The table covers 17 crystals that contain sulfur. Its columns give the elastic constant C33, bulk modulus and formation energy, as calculated with MACE-MPA-0+D3(BJ) in MACE. The column for mean atomic mass is taken from the formula of each crystal. It is not a calculated result.

```
crystal              C33 (GPa)  bulk modulus (GPa)  formation energy (eV/atom)  mean atomic mass (u)
Cs2MgS2O6 (R-3m)         44.03                45.2                     -2.0093                  40.9
TiSn3Se5S3 (P3m1)        28.41                31.3                     -0.6231                  74.6
Ga2SeS (P3m1)            45.94                35.7                     -0.6580                  62.6
Zr5SeS9 (P3m1)           48.65                45.1                     -1.6064                  54.9
ZnCd2Te2S (P3m1)         82.55                40.9                     -0.3692                  96.2
MgBeHg2S4 (P3m1)        123.05                60.8                     -0.6498                  70.3
TiPtS4 (P3m1)            59.83                54.8                     -0.8968                  61.9
MgZnCd2S4 (P3m1)        103.65                60.5                     -0.9135                  55.3
Sb3AsTe5S (R3m)          45.83                41.5                     -0.1322                 111.0
TiSnSe2S2 (P3m1)         30.92                32.8                     -0.8250                  64.8
Hf3PtSe5S3 (P3m1)        52.63                44.2                     -1.2588                 101.8
BaSrSO (P4/mmm)         101.45                54.6                     -2.3748                  68.3
InS (P6_3/mmc)           75.71                38.2                     -0.6177                  73.4
Zn2Cd2TeSe2S (P3m1)      98.99                51.2                     -0.5539                  84.1
GaTlCu2S4 (I-4)          92.02                72.4                     -0.4672                  66.2
KBiS2 (R-3m)             55.49                39.9                     -0.9476                  78.0
Zr2SeS3 (P-3m1)          44.27                40.5                     -1.5651                  59.6
```

The table shows a tendency. The higher the bulk modulus, the higher the elastic constant C33, in most cases. The tendency does not hold for Cs2MgS2O6 and InS. The bulk modulus of Cs2MgS2O6 is higher: 45.2 GPa against 38.2 GPa. But its elastic constant C33 is lower: 44.03 GPa against 75.71 GPa. The mean elastic constant C33 is 95.06 GPa for the 3 crystals that contain cadmium. It is 60.59 GPa for the rest. Not every crystal listed here is known to be possible to make. Calculations of this kind cannot decide this, and some of the crystals exist only on paper.